Surface energy and mean nearest-neighbour distance in a set of films that contain palladium

We list 12 films that contain palladium in the table below. Each row shows the surface energy and mean nearest-neighbour distance of one crystal. These values were computed with PET-OMat-S in UPET 0.3.1.

| crystal | crystal structure | film | surface energy (J/m²) | mean nearest-neighbour distance (Å) |
|---|---|---|---|---|
| PdRuSi4(11-20) | R-3m | 8.0 Å | 1.10 | 2.4314 |
| NiPd2IrGe2(100) | P4/nmm | 7.4 Å | 1.26 | 2.4377 |
| Pd6Si2Ge(10-10) | P-62m | 17.0 Å | 1.33 | 2.4531 |
| PdPtGe2(010) | Pmc2_1 | 6.3 Å | 1.34 | 2.4546 |
| PdGe(010) | Pnma | 5.4 Å | 0.95 | 2.4899 |
| ScPd7As2(100) | I4/mmm | 4.0 Å | 1.17 | 2.5126 |
| Cu4Pd(010) | I4/m | 5.5 Å | 1.57 | 2.5478 |
| Cu2Pd5(100) | C2/m | 5.5 Å | 1.53 | 2.6122 |
| SrLaPd4As4(010) | C2/m | 8.6 Å | 0.73 | 2.6375 |
| Ti2ZnPd(110) | P4mm | 9.0 Å | 1.56 | 2.6439 |
| Ti2Pd(100) | I4/mmm | 7.7 Å | 2.03 | 2.6929 |
| Ca2CdPd(010) | Amm2 | 8.3 Å | 0.53 | 2.8808 |

No crystal in the table has a mean nearest-neighbour distance above that of Ca2CdPd(010), which is 2.8808 Å. None has a mean nearest-neighbour distance below that of PdRuSi4(11-20), which is 2.4314 Å. Sorting these crystals by mean nearest-neighbour distance gives no clear pattern in the surface energy. In mean nearest-neighbour distance, SrLaPd4As4(010) and Ti2ZnPd(110) hardly differ (2.6375 Å and 2.6439 Å). In surface energy they differ clearly (0.73 J/m² and 1.56 J/m²).